Calculated densities of states near the Fermi level for crystals of space group P2_1/m that contain germanium

The values of densities of states near the Fermi level shown here for 8 crystals of space group P2_1/m that contain germanium were obtained from calculations with PBEsol, run in GPAW 26.7.0. The calculations start from structures that had previously been relaxed with PBE. The mean atomic mass is not a result of the calculations, but follows directly from the chemical formula.

```
crystal,mean atomic mass (u),DOS within 0.2 eV of the Fermi level (states/eV per atom)
Pt2SiGe,123,0.26
NiIrSiGe,88,0.29
Pd2SiGe,78,0.31
NiPdGe2,78,0.34
NiRuSiGe,65,0.35
NiMoSiGe,64,0.45
CoNiSiGe,55,0.38
Ni2SiGe,55,0.31
```

Among these crystals, NiMoSiGe has the highest density of states near the Fermi level, 0.45 states/eV per atom, and Pt2SiGe has the lowest, 0.26 states/eV per atom. On the whole, mean atomic mass and density of states near the Fermi level move in opposite directions here: where the mean atomic mass is higher, the density of states near the Fermi level is mostly lower. The tendency does not hold for NiRuSiGe and Ni2SiGe. Although the mean atomic mass of NiRuSiGe is higher (65 u compared with 55 u), its density of states near the Fermi level of 0.35 states/eV per atom is higher than the 0.31 states/eV per atom of Ni2SiGe. NiRuSiGe and NiMoSiGe have nearly the same mean atomic mass (65 u and 64 u), yet their densities of states near the Fermi level differ clearly: 0.35 states/eV per atom and 0.45 states/eV per atom.